Each of the 7 crystals that contain tin in the table was calculated with PET-MAD-S 1.6 in UPET 0.3.1, and the columns give the minimum optical phonon frequency, Young's modulus and formation energy that came out.

\begin{tabular}{lrrrr}
\hline
crystal & structure & min. optical phonon at Γ (cm⁻¹) & Young's modulus (GPa) & formation energy (eV/atom) \\
\hline
MgSn2Sb2 & R-3m & 57.4 & 58.77 & -0.12 \\
CuAgPdSn & Pmn2\_1 & 49.6 & 67.36 & -0.12 \\
CuAu2Sn & P2\_1/m & 41.9 & 43.97 & 0.01 \\
Ga3Au2Ir2Sn3 & Pm & 40.7 & 78.32 & -0.18 \\
AuSn2Pb2 & Aea2 & 28.4 & 24.55 & -0.02 \\
SiSnPb & Pm & 27.2 & 56.58 & 0.24 \\
AgSn3 & Cu3Au type & -33.2 & 23.49 & 0.22 \\
\hline
\end{tabular}

Crystals with a higher Young's modulus tend to have a lower formation energy, though this is not a strict rule. Compare SiSnPb with AuSn2Pb2. Although SiSnPb has a higher Young's modulus (56.58 GPa versus 24.55 GPa), its formation energy is higher (0.24 eV/atom versus −0.02 eV/atom). Negative values in the phonon frequency column are imaginary frequencies. Their presence shows that the structure, in the form given here, is not stable.